Crystals that contain vanadium: calculated mean nearest-neighbour distances

The mean nearest-neighbour distances given below for 13 crystals that contain vanadium come from calculations with PBEsol in Quantum ESPRESSO. Unlike the other columns, the mean atomic mass comes straight from the chemical formula and was not calculated.

| crystal | mean atomic mass (u) | mean nearest-neighbour distance (Å) |
|---|---|---|
| V2W (I4/mmm) | 95.24 | 2.61 |
| Nb2VNi (Ama2) | 73.86 | 2.50 |
| VWSi2Ge2 (P4/mmm) | 72.70 | 2.56 |
| HfVS4 (P-4m2) | 59.61 | 2.46 |
| TiV3Mn8 (P-4m2) | 53.35 | 2.42 |
| TiV2 (cubic Laves) | 49.92 | 2.62 |
| TaVO5 (Pm) | 44.56 | 1.82 |
| ZrVSi4 (F222) | 42.42 | 2.55 |
| V2N (I4_1/amd) | 38.63 | 1.93 |
| HfTiV2O8 (C222) | 38.02 | 1.92 |
| Ti2NbVO8 (Immm) | 30.63 | 1.96 |
| NaTiV2O6 (Cm) | 26.87 | 1.96 |
| VSiC2 (P3m1) | 25.76 | 1.90 |

Across the table, the mean nearest-neighbour distance ranges from 1.82 Å for TaVO5 to 2.62 Å for TiV2. There is a general tendency for the mean atomic mass to be higher where the mean nearest-neighbour distance is larger. A counterexample is NaTiV2O6, whose mean nearest-neighbour distance (1.96 Å) is larger than that of TaVO5 (1.82 Å) but whose mean atomic mass (26.87 u) is lower than the value for TaVO5 (44.56 u). TiV2 likewise breaks the pattern when set beside Nb2VNi. With 2.62 Å, its mean nearest-neighbour distance is larger than the 2.50 Å of Nb2VNi, but its mean atomic mass (49.92 u) is lower than that of Nb2VNi (73.86 u).